## Calculated volume per atom and band gap for crystals of space group C2/m that contain tellurium

The table below lists the volume per atom and band gap of 7 crystals of space group C2/m that contain tellurium, calculated with PBE in the unnamed plane-wave code. The mean atomic mass in the table is not a result of the calculations but follows directly from the formula.

```
crystal       volume per atom (Å³)  band gap (eV)  mean atomic mass (u)
Cs2LaYZn2Te6                  39.0           1.53                115.83
CdPb5Te6                      34.3           0.67                159.50
Ge3Bi2Te3Se3                  29.5           0.00                114.14
Ge2SnTe3                      29.0           0.34                107.80
Sb2As2Te3S3                   28.6           0.38                 87.23
Sc2Ge3Te3Se3                  26.2           0.27                 84.32
Ta3Te4                        24.1           0.00                150.46
```

On the whole, crystals with a larger band gap also tend to have a larger volume per atom, although the trend is not without exceptions. The tendency does not hold for Sb2As2Te3S3 and Ge3Bi2Te3Se3. With a larger band gap (0.38 eV against 0.00 eV), Sb2As2Te3S3 still has a smaller volume per atom (28.6 Å³ against 29.5 Å³). For the 3 crystals that contain germanium, the mean band gap is 0.20 eV, and for all the others it is 0.65 eV.

Calculations of this kind do not tell us whether all of these crystals can actually be made, and some of them exist only on paper.